## Change in volume per atom, substitution energy, gap between filled and empty levels and distance to the site's neighbours in a set of point defects in crystals that contain oxygen

For 7 point defects in crystals that contain oxygen, I calculated change in volume per atom, substitution energy, gap between filled and empty levels and distance to the site's neighbours with PBE in VASP, and the table collects them.

| crystal | crystal structure | defect | change in volume (%) | substitution energy (eV) | gap between filled and empty levels (eV) | mean distance to neighbours (Å) |
|---|---|---|---|---|---|---|
| Ba3Zr2HfO9 | P4/mmm | Pb-doped, cell of 30 atoms | -0.23 | 3.999 | 3.35 | 3.0213 |
| In2CdO4 | spinel | Ti-doped, cell of 28 atoms | -1.05 | -3.414 | 0.00 | 2.0247 |
| La2O3 | Ia-3 | Ti-doped, cell of 40 atoms | -2.95 | 2.840 | 0.25 | 2.1755 |
| Li2TaNbO6 | Amm2 | Bi-doped, cell of 40 atoms | 1.82 | 8.290 | 1.30 | 2.0884 |
| Ba3SrNb2O9 | P-3m1 | Mo-doped, cell of 30 atoms | -0.83 | 3.037 | 0.00 | 1.8901 |
| AlBO3 | R-3c | Sn-doped, cell of 40 atoms | 5.63 | 5.849 | 0.29 | 2.2135 |
| VInB2O6 | R-3 | Sn-doped, cell of 40 atoms | 2.44 | 2.601 | 0.00 | 2.0860 |

Crystals with a larger distance to the site's neighbours mostly have a larger gap between filled and empty levels as well, though not in every case. Ti-doped La2O3 goes against this: its distance to the site's neighbours is larger than that of Bi-doped Li2TaNbO6 (2.1755 Å against 2.0884 Å), yet its gap between filled and empty levels is smaller, 0.25 eV against 1.30 eV. Each defect is neutral, and the energies assume atoms are exchanged with the pure elements.